**Computed minimum direct gap, electron affinity and ionisation energy of films that contain arsenic**

Tabulated are calculated minimum direct gap, electron affinity and ionisation energy (PBEsol+D3(BJ), GPAW 26.7.0) for 12 films that contain arsenic. Geometries come from an earlier relaxation with PBE.

| crystal | crystal structure | film | minimum direct gap (eV) | electron affinity (eV) | ionisation energy (eV) |
|---|---|---|---|---|---|
| AlGa2As3(100) | Imm2 | 8.1 Å | 1.305 | 3.952 | 5.1 |
| AlIn2As2P(010) | Cm | 4.2 Å | 1.907 | 3.508 | 5.3 |
| Al2Ga3As3P2(100) | Imm2 | 4.0 Å | 1.861 | 3.726 | 5.6 |
| Al2InAs3(010) | Imm2 | 12.4 Å | 1.163 | 4.317 | 5.2 |
| Ga3As2N(100) | Imm2 | 7.6 Å | 1.170 | 4.082 | 5.3 |
| In2AsP(11-20) | R3m | 8.6 Å | 0.962 | 4.136 | 5.1 |
| LiCdAs(110) | half-Heusler | 6.7 Å | 0.503 | 3.849 | 4.4 |
| Al2SbAs(11-20) | R3m | 8.5 Å | 1.280 | 4.219 | 5.1 |
| GaInSbAs(11-20) | R3m | 6.6 Å | 0.462 | 4.497 | 4.8 |
| Al3Ga2As3P2(100) | Imm2 | 8.0 Å | 1.167 | 4.220 | 5.4 |
| Ga3BiAs2(100) | I-4m2 | 8.5 Å | 0.284 | 3.955 | 4.2 |
| BAs(110) | zinc blende | 20.4 Å | 1.439 | 4.849 | 5.1 |

Among these crystals, AlIn2As2P(010) shows the largest minimum direct gap and Ga3BiAs2(100) the smallest, with 1.907 eV and 0.284 eV. Crystals with a larger minimum direct gap mostly have a higher ionisation energy as well. The trend does not hold for BAs(110) and Al3Ga2As3P2(100): with a larger minimum direct gap (1.439 eV against 1.167 eV), BAs(110) has a lower ionisation energy (5.1 eV against 5.4 eV).